# Films with (100) faces: calculated electron affinity and ionisation energy

The table lists the electron affinity and ionisation energy of 12 films with (100) faces, as calculated at the LDA level with GPAW 26.7.0. Structural relaxation had been performed with r2SCAN before the calculations reported here.

| crystal | crystal structure | film | electron affinity (eV) | ionisation energy (eV) |
|---|---|---|---|---|
| SiO2(100) | C222_1 | 4.3 Å | 2.3 | 8.37 |
| LiC(100) | Immm | 5.4 Å | 2.9 | 6.15 |
| InI(100) | Cmcm | 4.7 Å | 3.4 | 5.53 |
| CdHgS2(100) | Pca2_1 | 3.6 Å | 4.3 | 5.77 |
| BSbO4(100) | I-4 | 9.6 Å | 4.3 | 6.81 |
| Ga2Te5(100) | I4/m | 7.9 Å | 4.3 | 5.57 |
| SiGeO4(100) | P2_1 | 4.3 Å | 4.4 | 8.61 |
| AlIn2As3(100) | I-4m2 | 10.5 Å | 4.4 | 5.14 |
| HfSiSe(100) | P4/nmm | 7.2 Å | 4.8 | 4.88 |
| TlS(100) | I4/mcm | 11.5 Å | 4.8 | 5.78 |
| Ga5As4P(100) | Imm2 | 6.0 Å | 5.0 | 5.32 |
| GeSnO4(100) | P-42_1m | 9.2 Å | 6.5 | 8.01 |

From the values obtained, no clear connection between the ionisation energy and the electron affinity is found.